We calculate the density, maximum zone-centre phonon frequency without LO shift and bulk modulus of 15 crystals that contain cobalt with PET-OMat-S, using UPET 0.3.1, and collect the results in the table below.

```
crystal,structure,density (g/cm³),"max. phonon at Γ, no LO shift (cm⁻¹)",bulk modulus (GPa)
CoCu5Sn6,P-3m1,8.0,227.8,76.13
MnCo2Ni4Pd,P-4m2,9.2,263.7,155.94
CoNi6Pt,Pmm2,10.9,270.5,203.10
Co4NiRh,Cm,9.6,286.0,159.99
Nb3Co2Mo,Fmm2,8.9,303.9,204.69
Fe3Co,Pmma,8.2,306.9,155.55
LaCoPdSi2,I-4m2,6.9,340.5,113.13
AlCoNi,P3m1,6.8,349.2,150.29
Al2CoNi,Cmmm,6.0,371.2,163.07
TaAl10Co,R-3,4.6,392.1,101.49
Al4Co3Rh,Im-3m,6.6,392.3,176.36
VCo6Si3Ge3,P6mm,7.4,451.6,181.40
TiCoNi2Si2,Pmc2_1,6.3,453.6,170.63
La2MnCoO6,R-3,6.7,612.8,151.61
TiCo2WO8,Amm2,5.1,909.6,61.76
```

The maximum zone-centre phonon frequency without LO shift spans from 227.8 cm⁻¹ for CoCu5Sn6 to 909.6 cm⁻¹ for TiCo2WO8. Sorting by maximum zone-centre phonon frequency without LO shift, we find that the density mostly falls as the maximum zone-centre phonon frequency without LO shift rises. La2MnCoO6 departs from this tendency. Its maximum zone-centre phonon frequency without LO shift is higher than that of TaAl10Co (612.8 cm⁻¹ against 392.1 cm⁻¹), but its density is higher (6.7 g/cm³ against 4.6 g/cm³).